I ran HSE06@PBE calculations in GPAW for 7 films that contain barium. The table gives their electron affinity, band gap and ionisation energy. The structures were not relaxed with the method used here. That step was done with r2SCAN.

| crystal | crystal structure | film | electron affinity (eV) | band gap (eV) | ionisation energy (eV) |
|---|---|---|---|---|---|
| Ba2MgSO6(110) | Fm-3m | 8.2 Å | 3.334 | 2.89 | 6.22 |
| BaSrTe2(001) | – | 13 Å, Ba at the surface | 2.152 | 2.34 | 4.49 |
| Ba3P4(010) | Fdd2 | 18.3 Å | 2.133 | 1.02 | 3.16 |
| BaH2(100) | Pnma | 13.3 Å | 1.624 | 3.83 | 5.45 |
| BaS(11-20) | NiAs type | 8.7 Å | 1.622 | 3.18 | 4.80 |
| BaCl2(010) | Pnma | 9.4 Å | 1.403 | 6.26 | 7.66 |
| BaCSNCl(010) | P2_1/m | 7.0 Å | 1.200 | 4.93 | 6.13 |

Band gap and electron affinity mostly move in opposite directions. Where the band gap is larger, the electron affinity is usually smaller. Ba2MgSO6(110) and Ba3P4(010) go against this. Ba2MgSO6(110) has the larger band gap, 2.89 eV against 1.02 eV. Yet its electron affinity is larger, 3.334 eV against 2.133 eV. The electron affinity of Ba2MgSO6(110) is the largest here, 3.334 eV. The electron affinity of BaCSNCl(010) is the smallest, 1.200 eV.